For 16 crystals of space group P-4m2 that contain antimony we calculated the lattice parameter a, elastic constant C44, density and elastic constant C13 with MACE-MPA-0 in MACE, and the results are gathered in the table below.

\begin{tabular}{lrrrr}
\hline
crystal & a (Å) & C44 (GPa) & density (g/cm³) & C13 (GPa) \\
\hline
Fe2CuAuSb2 & 3.73 & 31.03 & 10.0 & 71 \\
Co3Cu3Sb2 & 3.79 & 60.28 & 9.4 & 113 \\
InAu2Sn2Sb & 4.79 & 2.41 & 9.2 & 51 \\
Fe3Cu3Sb2 & 3.86 & 48.64 & 8.8 & 84 \\
In2Ni2SnSb & 4.44 & 26.22 & 7.9 & 44 \\
Mn2CoCuSb2 & 4.20 & 47.29 & 7.4 & 59 \\
AlIn2AuSb4 & 4.56 & 18.12 & 5.9 & 39 \\
In3AgSb2Se2 & 4.55 & 19.42 & 5.4 & 35 \\
GaInSb2 & 4.52 & 29.32 & 5.4 & 37 \\
AlIn2BSb4 & 4.30 & 24.35 & 5.3 & 45 \\
Ga2SbAs & 4.21 & 39.05 & 5.2 & 40 \\
In2SbP & 4.44 & 26.68 & 5.1 & 41 \\
Ga2SbP & 4.08 & 46.28 & 4.9 & 48 \\
Al2Ga2Sb3P & 4.23 & 39.02 & 4.5 & 48 \\
AlInSbP & 4.24 & 34.80 & 4.4 & 47 \\
Al2SbAs & 4.20 & 38.31 & 3.9 & 49 \\
\hline
\end{tabular}

On the whole, the lattice parameter a runs against the elastic constant C13: where the elastic constant C13 is higher, the lattice parameter a tends to be smaller. InAu2Sn2Sb and Ga2SbAs break the pattern: InAu2Sn2Sb has the higher elastic constant C13 of the two (51 GPa versus 40 GPa), and still its lattice parameter a (4.79 Å) is larger than that of Ga2SbAs (4.21 Å). Looking at the elastic constant C13, the values span from 35 GPa for In3AgSb2Se2 to 113 GPa for Co3Cu3Sb2.

Not every crystal here is necessarily one that can be made. Calculations of this kind do not settle that question, and some entries exist only on paper.